### Crystals that contain titanium compared by elastic constant C11, volume per atom and longitudinal speed of sound

For 7 crystals that contain titanium, elastic constant C11, volume per atom and longitudinal speed of sound were computed using r2SCAN+D3(BJ) in the unnamed code, and the results are collected below. No calculation lies behind the mean atomic mass. It is fixed by the composition in the formula.

| crystal | C11 (GPa) | mean atomic mass (u) | volume per atom (Å³) | longitudinal speed of sound (km/s) |
|---|---|---|---|---|
| TiNbAsC (P4/mmm) | 360 | 56.9 | 14.0 | 7.2 |
| TiNbPC (P4/mmm) | 405 | 45.9 | 13.1 | 8.2 |
| Ba2TiSiO6 (Fm-3m) | 311 | 44.7 | 11.6 | 7.6 |
| TiNbCN (P4/mmm) | 573 | 41.7 | 10.3 | 9.4 |
| TiCd2SiO6 (Fm-3m) | 363 | 39.7 | 10.1 | 7.7 |
| MgTiO3 (R-3) | 352 | 24.0 | 10.1 | 8.9 |
| Mg2TiSiO6 (R3) | 401 | 22.1 | 9.4 | 9.4 |

In general, the longitudinal speed of sound falls as the mean atomic mass rises, with a few departures. Compare TiNbCN with MgTiO3. The mean atomic mass of TiNbCN is 41.7 u, that of MgTiO3 24.0 u, and yet the longitudinal speed of sound of TiNbCN (9.4 km/s) is higher than that of MgTiO3 (8.9 km/s).